## Calculated maximum atomic spin moments across crystals that contain oxygen

Here are 8 crystals that contain oxygen with their maximum atomic spin moments. None of these numbers were measured. They come from HSE06 calculations run in VASP. The crystal structures were relaxed beforehand with a different method, r2SCAN+D3(BJ). One column needs no calculation. The mean atomic mass comes straight from the formula.

| crystal | structure | max. spin moment of an atom (μB) | mean atomic mass (u) |
|---|---|---|---|
| CuSiH12N2O6 | P-1 | 0.70 | 10 |
| CuGeH12N2O6 | P-1 | 0.71 | 12 |
| CuSnH12N2O6 | P-1 | 0.71 | 14 |
| CuPbH12N2O6 | P-1 | 0.70 | 18 |
| CoO2 | CdI2 type | 1.13 | 30 |
| Ca2FeClO3 | P4/nmm | 4.17 | 31 |
| VClO | Pmmn | 1.88 | 34 |
| Cd2FeClO3 | P4/nmm | 4.18 | 52 |

There is a clear trend. A larger maximum atomic spin moment tends to come with a higher mean atomic mass. A few crystals may break it. The tendency does not hold for CuGeH12N2O6 and CuPbH12N2O6. With 0.71 μB against 0.70 μB, CuGeH12N2O6 has the larger maximum atomic spin moment, but with 12 u against 18 u, its mean atomic mass is lower.